# A table of density, minimum direct gap and formation energy for crystals that contain oxygen

The table below lists the density, minimum direct gap and formation energy of 8 crystals that contain oxygen, calculated with r2SCAN in VASP.

| crystal | density (g/cm³) | minimum direct gap (eV) | formation energy (eV/atom) |
|---|---|---|---|
| Zn3SO2 (Cmc2_1) | 5.1 | 1.84 | -1.3918 |
| Hf2N2O (I4/mmm) | 7.8 | 2.70 | -2.5368 |
| HfTiO4 (I-4m2) | 6.4 | 2.95 | -3.5964 |
| Ag2PdO2 (Immm) | 8.6 | 1.10 | -0.3481 |
| La2MgSiO6 (P4/mmm) | 6.4 | 3.71 | -3.3761 |
| LuScAl2O6 (R3) | 6.2 | 5.33 | -3.5859 |
| Ca3SiO (Pm-3m) | 2.6 | 0.19 | -1.6376 |
| SrSb2O6 (P-31m) | 5.4 | 3.96 | -2.1509 |

Among these crystals, HfTiO4 has the lowest formation energy (-3.5964 eV/atom) and Ag2PdO2 the highest (-0.3481 eV/atom). Crystals with a larger minimum direct gap mostly have a lower formation energy. HfTiO4 and SrSb2O6 break the rule: SrSb2O6 has a larger minimum direct gap (3.96 eV against 2.95 eV) and still a higher formation energy (-2.1509 eV/atom against -3.5964 eV/atom).